The table lists band gap and formation energy for 8 crystals that contain tellurium, calculated with PBEsol in GPAW. Mean atomic mass: from the formula, not from the calculations.

```
crystal              band gap (eV)  mean atomic mass (u)  formation energy (eV/atom)
CuPTe2 (R-3m)                 0.00                 87.43                      0.0831
CsRbAu2Te2 (P2/m)             0.96                144.59                     -0.6392
Hg4Te3S (Pmm2)                0.00                152.15                     -0.1665
Ge6TeSe5 (Cm)                 0.28                 79.85                     -0.2220
Na2HgSiTeSe3 (Cm)             0.49                 79.90                     -0.5758
Ga2Sb2Te3Se3 (C2/m)           0.00                100.27                     -0.2085
Zn8Te4Se3S (I-4m2)            0.88                 81.40                     -0.5220
Zn3PtTeSe3 (P4/mmm)           0.00                 94.47                     -0.2856
```

The table shows a tendency toward a lower formation energy in crystals with a larger band gap. Against the tendency: band gap 0.28 eV for Ge6TeSe5 and 0.00 eV for Zn3PtTeSe3, formation energy -0.2220 eV/atom and -0.2856 eV/atom. The formation energy of Ge6TeSe5 is thus higher despite its larger band gap.